Table of minimum optical phonon frequency and bulk modulus, crystals that contain platinum

The table lists 11 crystals that contain platinum with their minimum optical phonon frequency and bulk modulus, calculated with PET-OMat-S in UPET. Values of mean atomic mass follow directly from the chemical formula.

| crystal | structure | min. optical phonon at Γ (cm⁻¹) | bulk modulus (GPa) | mean atomic mass (u) |
|---|---|---|---|---|
| NiPtMo | Imm2 | 129.96 | 244 | 116.57 |
| CoNiPtRu | Pmmm | 116.70 | 209 | 103.44 |
| FePdPt2 | P4/mmm | 100.43 | 183 | 138.11 |
| GdPt5 | P6/mmm | 22.23 | 180 | 188.78 |
| Fe5Ni3Pt2 | P2/m | 80.43 | 173 | 84.55 |
| Mn2FePt | Pmmm | 135.26 | 169 | 90.20 |
| Pd4Pt2SiGe2 | Pm | 32.86 | 163 | 109.91 |
| NiCu6Pt | Fm-3m | 89.39 | 157 | 79.38 |
| Mn3Co3Pt2 | P-4m2 | 88.79 | 149 | 91.47 |
| MnFePdPt | Pmmm | 101.25 | 143 | 103.07 |
| Fe6CuPt | P4/mmm | 107.76 | 137 | 74.21 |

A higher bulk modulus tends to go with a higher mean atomic mass, though not in every case. Fe5Ni3Pt2 and MnFePdPt run against this. Fe5Ni3Pt2 has the higher bulk modulus (173 GPa against 143 GPa), but its mean atomic mass, 84.55 u, is lower than the 103.07 u of MnFePdPt.

An exception is also observed between NiPtMo and GdPt5. With bulk modulus values of 244 GPa and 180 GPa, the higher bulk modulus belongs to NiPtMo. However, the mean atomic mass of NiPtMo (116.57 u) is lower than that of GdPt5 (188.78 u). A mean bulk modulus of 196 GPa is found for the 4 crystals that contain nickel, against 161 GPa for the rest.